# Table of defect formation energy and density of states near the Fermi level for point defects in crystals that contain iridium

This table holds calculated values of the defect formation energy and density of states near the Fermi level for 9 point defects in crystals that contain iridium. The calculations were done in VASP 6.6.1 at the PBEsol level.

```
crystal  crystal structure                                                                        defect  defect formation energy (eV)  DOS within 0.4 eV of the Fermi level (states/eV per atom)
LiGa2Ir             I4/mmm  Ir-on-Li antisite, +1.5% biaxial strain in the (001) plane, cell of 32 atoms                           0.4                                                       0.32
IrO2              P4_2/mnm                                              B interstitial, cell of 25 atoms                           0.5                                                       0.40
IrSi2             fluorite                                              N interstitial, cell of 49 atoms                           0.8                                                       0.35
Cu7Ir               P4/mmm                                    Cu vacancy (site 1 of 4), cell of 31 atoms                           1.5                                                       0.54
BaIr2B2             I4/mmm                                                   B vacancy, cell of 24 atoms                           2.1                                                       0.40
LaIr3                 R-3m                            Ir-on-La antisite (16-fold site), cell of 36 atoms                           2.1                                                       0.96
RhIrO4                Cmmm                                              O interstitial, cell of 25 atoms                           3.1                                                       0.46
ThIrSi3               I4mm      Ar interstitial, −2% biaxial strain in the (001) plane, cell of 26 atoms                           9.5                                                       0.40
Ir                     hcp                                             Ir interstitial, cell of 37 atoms                          10.2                                                       1.10
```

The density of states near the Fermi level ranges from 0.32 states/eV per atom for the Ir-on-Li antisite in LiGa2Ir up to 1.10 states/eV per atom for the Ir interstitial in Ir. Crystals with a higher defect formation energy mostly have a higher density of states near the Fermi level as well, although this is a tendency rather than a strict rule. An exception appears with the Ar interstitial in ThIrSi3 and the Cu vacancy in Cu7Ir. The density of states near the Fermi level of the Ar interstitial in ThIrSi3 is lower (0.40 states/eV per atom, against 0.54 states/eV per atom for the Cu vacancy in Cu7Ir), even though the Ar interstitial in ThIrSi3 has the higher defect formation energy (9.5 eV, against 1.5 eV).